For 11 crystals that contain selenium, band gap, volume per atom and elastic constant C33 were computed with PBE, using VASP, and are collected below.

| crystal | structure | band gap (eV) | volume per atom (Å³) | C33 (GPa) |
|---|---|---|---|---|
| AlSnAsSe | P4/mmm | 0.00 | 23.03 | 145.8 |
| MgHgSe2 | P-4m2 | 0.56 | 28.76 | 51.7 |
| CdSe | P3_221 | 0.00 | 26.40 | 71.5 |
| GeSnSeS | P4/mmm | 0.00 | 24.14 | 144.1 |
| Zn5Te3Se2 | R3m | 0.49 | 27.14 | 91.3 |
| ZnIn2Se4 | I-4 | 0.97 | 28.41 | 44.0 |
| Hg4Te2SeS | P3m1 | 0.00 | 32.80 | 67.2 |
| MgPb2Se3 | P-3m1 | 0.49 | 26.96 | 82.3 |
| Mg4Te3Se | P3m1 | 1.95 | 32.46 | 58.3 |
| ZnAlGaSe4 | I-4 | 1.83 | 24.97 | 61.1 |
| ZnPb3Se3S | R3m | 0.94 | 32.63 | 60.7 |

Sorting by band gap roughly reverses the order by elastic constant C33, with a larger band gap usually meaning a lower elastic constant C33. Compared with Hg4Te2SeS, Zn5Te3Se2 has a larger band gap, 0.49 eV against 0.00 eV, and nevertheless a higher elastic constant C33, 91.3 GPa against 67.2 GPa. Also off the trend are ZnAlGaSe4 and MgHgSe2. The band gap of ZnAlGaSe4 is larger (1.83 eV against 0.56 eV), while its elastic constant C33 is higher than that of MgHgSe2 (61.1 GPa against 51.7 GPa). At the top of the range sits AlSnAsSe, with an elastic constant C33 of 145.8 GPa. ZnIn2Se4 is at the bottom with 44.0 GPa.

Band gaps calculated with PBE are usually smaller than measured ones.